The following table gives mean nearest-neighbour distance, formation energy and density for 11 crystals of space group Imm2, as calculated by UPET at the PET-MAD-S 1.6 level. Mean atomic masses are obtained from the formulas and are independent of the calculations.

| crystal | mean nearest-neighbour distance (Å) | formation energy (eV/atom) | mean atomic mass (u) | density (g/cm³) |
|---|---|---|---|---|
| Ta2CN | 2.23 | -0.904 | 96.98 | 14.459 |
| AlGa2As3 | 2.45 | -0.499 | 65.20 | 4.737 |
| Ta3Nb2Si2C3 | 2.28 | -0.263 | 82.09 | 10.226 |
| AlGa2P2N | 2.17 | -0.543 | 40.40 | 4.019 |
| Al6GaAs6P | 2.44 | -0.605 | 50.87 | 3.745 |
| TaSi4C5 | 1.91 | -0.168 | 35.33 | 5.302 |
| ZnCd4Te5 | 2.76 | -0.580 | 115.30 | 5.672 |
| HfTaNb2MoC5 | 2.22 | -0.643 | 70.13 | 10.363 |
| Al2GaAs2P | 2.40 | -0.586 | 50.75 | 3.825 |
| Zr2HfCN2 | 2.29 | -1.729 | 66.83 | 9.031 |
| Al2InAs2P | 2.43 | -0.557 | 58.27 | 4.072 |

Density and mean atomic mass tend to rise together across the table. TaSi4C5 departs from the tendency relative to Al6GaAs6P: density 5.302 g/cm³ against 3.745 g/cm³, mean atomic mass 35.33 u against 50.87 u. Its mean atomic mass is thus lower although its density is higher. Al6GaAs6P has heavier atoms than TaSi4C5 but is still less dense, because each atom occupies more space, 22.55 Å³ compared with 11.07 Å³. The highest density in the table is that of Ta2CN (14.459 g/cm³), the lowest that of Al6GaAs6P (3.745 g/cm³).